Calculations with LDA in SIESTA give the elastic constant C33, volume per atom, Debye temperature and minimum optical phonon frequency shown here. The set holds 20 crystals that contain lithium.

```
crystal     structure  C33 (GPa)  volume per atom (Å³)  elastic Debye temperature (K)  min. optical phonon at Γ (cm⁻¹)
Li2TaNbO6         R-3        299                  10.3                          618.3                           -41.86
LiTaO3            R3c        285                  10.2                          533.8                           146.25
LiTaO2       P6_3/mmc        264                   9.1                          558.6                            58.63
LiAgGeN2        P-4m2        173                  11.7                          444.4                            41.66
LiBiO3           R-3c        157                  12.0                          416.7                          -191.77
LiAgSnN2        P-4m2        139                  13.5                          372.3                            41.77
LiAgPbN2        P-4m2        124                  14.6                          287.8                            31.48
NaLi5P2          P3m1         78                  15.4                          578.3                           118.31
NaLiCl2        P4/mmm         74                  18.4                          382.1                            91.97
NaLi5As2         P3m1         74                  16.6                          427.6                            78.97
LiAl2AgSe4        I-4         65                  23.0                          235.0                            43.32
LiYTe2           R-3m         63                  26.8                          235.1                            97.77
NaLiSe         P4/nmm         62                  20.7                          319.1                           107.22
NaLiBr2        P4/mmm         61                  22.0                          258.7                            60.01
NaLi5Bi2         P3m1         61                  21.4                          249.3                            38.71
LiInS2           P3m1         60                  21.8                          250.5                            58.87
LiIn3P2Te2      P-4m2         57                  27.8                          200.0                            31.10
LiAl2AgTe4        I-4         54                  29.0                          193.3                            36.45
LiInSe2          P3m1         54                  24.9                          190.4                            39.65
CsLiSe         P4/nmm         38                  26.6                          199.4                            59.58
```

- Volume per atom and Debye temperature tend to move in opposite directions. Where the volume per atom is larger, the Debye temperature is mostly lower.
- NaLi5P2 goes against this. Its volume per atom is larger than that of LiAgGeN2, 15.4 Å³ against 11.7 Å³. Yet its Debye temperature is higher: 578.3 K against 444.4 K.
- Another case goes against the trend. Compare NaLiCl2 with LiAgPbN2. For volume per atom, NaLiCl2 leads with 18.4 Å³, while LiAgPbN2 has 14.6 Å³. For Debye temperature, the order does not follow: NaLiCl2 has 382.1 K, LiAgPbN2 has 287.8 K, so the value for NaLiCl2 is higher.
- At the top of the range is Li2TaNbO6, with the highest Debye temperature: 618.3 K. At the bottom is LiInSe2, with 190.4 K.

Check the table for negative frequencies first. Each one is an imaginary frequency. Its presence shows that the structure is not stable in this form.